Density, elastic constant C11, mean nearest-neighbour distance and Debye temperature were calculated for 7 crystals that contain sodium with r2SCAN in the unnamed plane-wave code and are collected below.

| crystal | density (g/cm³) | C11 (GPa) | mean nearest-neighbour distance (Å) | elastic Debye temperature (K) |
|---|---|---|---|---|
| NaBiSe2 (R-3m) | 6.02 | 80.89 | 2.98 | 219.1 |
| NaSbSe2 (R-3m) | 4.86 | 84.30 | 2.93 | 252.1 |
| NaAsSe2 (R-3m) | 4.61 | 99.12 | 2.79 | 293.9 |
| NaCu2 (cubic Laves) | 5.47 | 112.33 | 2.67 | 346.2 |
| NaTaO3 (R3c) | 7.07 | 273.10 | 2.03 | 490.6 |
| NaNbO3 (R3c) | 4.55 | 219.69 | 1.99 | 493.6 |
| NaCoO2 (R-3m) | 5.10 | 364.43 | 2.03 | 710.9 |

Of all entries, NaCoO2 has the highest elastic constant C11 and NaBiSe2 the lowest (364.43 GPa and 80.89 GPa). Crystals with a higher Debye temperature mostly have a higher elastic constant C11 as well.

NaNbO3 vs NaTaO3: the Debye temperature of NaNbO3 is higher (493.6 K vs 490.6 K), its elastic constant C11 lower (219.69 GPa vs 273.10 GPa). Contrary to the trend. NaAsSe2 99.12 GPa, NaSbSe2 84.30 GPa, NaBiSe2 80.89 GPa. Elastic constant C11 decreases with each step down the group.